Calculated work function, surface energy, mean nearest-neighbour distance and density of states near the Fermi level of films with (001) faces

This table holds calculated work function, surface energy, mean nearest-neighbour distance and density of states near the Fermi level for 9 films with (001) faces. The method was PBE, and the program was CP2K.

```
crystal        crystal structure    film  work function (eV)  surface energy (J/m²)  mean nearest-neighbour distance (Å)  DOS within 0.2 eV of the Fermi level (states/eV per atom)
Co2C(001)                   Pnnm   7.1 Å               4.518                   2.80                               1.8625                                                        1.5
HfTi2N3(001)                Immm   9.2 Å               3.192                   2.59                               2.1007                                                        0.4
Ti2NbCN2(001)               Immm  18.3 Å               3.137                   2.40                               2.1211                                                        0.4
NiSi(001)                   Pnma   8.3 Å               4.478                   1.88                               2.2772                                                        0.5
V2WGe6(001)                 C222  19.9 Å               4.335                   1.28                               2.5679                                                        0.7
NbGe2(001)                I4/mmm   8.5 Å               4.277                   1.09                               2.6656                                                        0.4
CuF2(001)                 P2_1/c  11.7 Å               7.357                   0.51                               1.9168                                                        0.7
ScSe(001)              rock salt  10.9 Å               3.407                   0.32                               2.7101                                                        0.7
InTe(001)              rock salt  12.6 Å               4.325                   0.18                               3.0755                                                        0.4
```

Top of the range in work function: CuF2(001), 7.357 eV. Bottom: Ti2NbCN2(001), 3.137 eV. A higher density of states near the Fermi level usually goes with a larger work function in this table. ScSe(001) goes against this. Its density of states near the Fermi level is higher than that of NiSi(001) (0.7 states/eV per atom against 0.5 states/eV per atom). Yet its work function is smaller (3.407 eV against 4.478 eV).